## Calculated lattice parameter a, formation energy and density of crystals of space group P6/mmm that contain silicon

For 9 crystals of space group P6/mmm that contain silicon, the table gives lattice parameter a, formation energy and density. The values come from MACE-MPA-0 calculations run in MACE. Unlike the other columns, the mean atomic mass needs no calculation beyond the formula.

| crystal | a (Å) | mean atomic mass (u) | formation energy (eV/atom) | density (g/cm³) |
|---|---|---|---|---|
| ZrFe6Si6 | 4.885 | 45.8 | −0.4800 | 6.209 |
| YMn6Si2Ge2Sn2 | 5.227 | 66.0 | −0.2687 | 7.116 |
| ZrPt6Si6 | 5.457 | 110.0 | −0.4280 | 11.731 |
| YRu3Si2 | 5.644 | 74.7 | −0.6667 | 7.602 |
| YAlCo3Si | 5.236 | 53.5 | −0.5640 | 6.197 |
| YSi2 | 4.094 | 48.4 | −0.5401 | 4.156 |
| BaHfIr6Si4 | 5.572 | 131.8 | −0.5717 | 13.134 |
| CaZrNi6Si4 | 5.089 | 49.7 | −0.6177 | 6.055 |
| HfCo6Si6 | 4.892 | 53.9 | −0.5612 | 7.457 |

Of all entries, BaHfIr6Si4 has the highest density (13.134 g/cm³) and YSi2 the lowest (4.156 g/cm³). Crystals with a higher mean atomic mass mostly have a higher density as well. CaZrNi6Si4 and ZrFe6Si6 go against this: CaZrNi6Si4 has the higher mean atomic mass of the two (49.7 u against 45.8 u), yet its density is lower, 6.055 g/cm³ against 6.209 g/cm³. For any crystal, density in g/cm³ is 1.6605 times the mean atomic mass in u, divided by the volume per atom in Å³. The mean density is 6.268 g/cm³ among the 4 crystals that contain yttrium and 8.917 g/cm³ among the others.